This covers 10 crystals of space group Amm2. For each one the table gives mean nearest-neighbour distance, formation energy and density, calculated with MACE-MPA-0 in MACE.

```
crystal     mean nearest-neighbour distance (Å)  formation energy (eV/atom)  density (g/cm³)
MgZrHfO5                                  2.044                       -3.40            5.618
Y3BiSe2O4                                 2.465                       -2.62            6.347
Li6SbAs                                   2.601                       -0.66            2.749
NbWB2                                     2.113                       -0.61           11.307
Ni2Pt4Si3                                 2.390                       -0.57           12.988
ZrTi2NbSi8                                2.521                       -0.56            4.633
AlGaIn6Se8                                2.650                       -0.54            4.998
AlIn3AsP3                                 2.511                       -0.30            4.365
Ga4Sb3P                                   2.529                       -0.18            5.103
AlGaIn6P8                                 2.576                       -0.02            5.290
```

Of all these crystals, AlGaIn6Se8 has the largest mean nearest-neighbour distance and MgZrHfO5 the smallest. The values are 2.650 Å and 2.044 Å. There is a rough inverse trend. A higher density mostly comes with a smaller mean nearest-neighbour distance. Compare AlGaIn6P8 with AlIn3AsP3. AlGaIn6P8 has a higher density (5.290 g/cm³ against 4.365 g/cm³). Its mean nearest-neighbour distance, though, is larger: 2.576 Å against 2.511 Å.